### Crystals that contain indium: mean nearest-neighbour distance and formation energy

We report the mean nearest-neighbour distance and formation energy of 6 crystals that contain indium, calculated at the PBEsol level with VASP. Mean atomic masses follow directly from the chemical formulae and were not computed.

```
crystal             mean nearest-neighbour distance (Å)  mean atomic mass (u)  formation energy (eV/atom)
LiV2InO6 (P4/mmm)                                  2.01                  32.0                      −2.036
Sc2Ga3InN6 (Pm)                                    2.14                  41.5                      −0.707
In2Ni3S2 (R-3m)                                    2.30                  67.1                      −0.480
LaIn2BiO6 (Pmn2_1)                                 2.19                  67.4                      −2.036
In4AsPN2 (Pm)                                      2.28                  74.1                       0.091
In2CuAg5 (Pmm2)                                    2.85                 104.1                      −0.032
```

In general, formation energy and mean nearest-neighbour distance rise together in this set. This does not hold for Sc2Ga3InN6 and LaIn2BiO6: Sc2Ga3InN6 has the higher formation energy (−0.707 eV/atom against −2.036 eV/atom), but its mean nearest-neighbour distance is smaller (2.14 Å against 2.19 Å).